Here you will find calculated values of the maximum zone-centre phonon frequency without LO shift, volume per atom and Debye temperature for 9 crystals that contain yttrium. The calculations were done with SevenNet-0 in SevenNet 0.13.0.

```
crystal,structure,"max. phonon at Γ, no LO shift (cm⁻¹)",volume per atom (Å³),elastic Debye temperature (K)
Y2Si3As4O3,P-42_1m,731,20.622,248.3
YSc2In2N5,Imm2,538,12.818,526.6
Y3Al2InN6,P3m1,695,15.730,377.9
Y3ScGa2N6,C2/m,585,12.701,407.2
La5YO9,P3m1,506,16.170,258.4
YAlO3,cubic perovskite,781,10.267,699.4
Y2O3,R-3c,557,14.953,462.5
YAl4N5,R-3m,740,9.754,660.0
YRu2ReSi2,Cmmm,357,16.424,308.7
```

Looking at the volume per atom and the Debye temperature side by side, one tends to fall as the other rises. Compare YSc2In2N5 with Y3ScGa2N6. Although YSc2In2N5 has the larger volume per atom (12.818 Å³, against 12.701 Å³ for Y3ScGa2N6), its Debye temperature of 526.6 K is higher than the 407.2 K of Y3ScGa2N6. The Debye temperature ranges from 248.3 K for Y2Si3As4O3 to 699.4 K for YAlO3. Among the crystals, 3 contain aluminium. Their mean Debye temperature is 579.1 K, compared with 368.6 K for the others.